Each row is one of 7 films that contain aluminium. The columns give the mean nearest-neighbour distance, ionisation energy and electron affinity. These are calculated values, obtained with r2SCAN in the unnamed code.

\begin{tabular}{lrrrrr}
\hline
crystal & crystal structure & film & mean nearest-neighbour distance (Å) & ionisation energy (eV) & electron affinity (eV) \\
\hline
AlGa2In2Sb5(11-20) & R3m & 9.0 Å & 2.70 & 4.85 & 3.88 \\
AlGaIn4As6(010) & Cm & 18.9 Å & 2.52 & 5.07 & 4.17 \\
AlInSbAs(11-20) & P3m1 & 10.8 Å & 2.54 & 5.21 & 3.98 \\
Al6SbAs3P2(010) & Cm & 6.1 Å & 2.38 & 5.53 & 4.34 \\
AlWO4(110) & C2/m & 14.5 Å & 1.87 & 5.59 & 4.51 \\
AlGa2N3(100) & Imm2 & 6.3 Å & 1.85 & 5.93 & 3.62 \\
Al4GaP5(100) & Imm2 & 3.9 Å & 2.28 & 6.24 & 3.63 \\
\hline
\end{tabular}

In most cases, the ionisation energy is lower where the mean nearest-neighbour distance is larger. This is a tendency, not a rule. Compare AlInSbAs(11-20) and AlGaIn4As6(010). AlInSbAs(11-20) has the larger mean nearest-neighbour distance, 2.54 Å against 2.52 Å. But its ionisation energy is higher, 5.21 eV against 5.07 eV. AlGa2In2Sb5(11-20) has the largest mean nearest-neighbour distance in the table, 2.70 Å. AlGa2N3(100) has the smallest mean nearest-neighbour distance, 1.85 Å.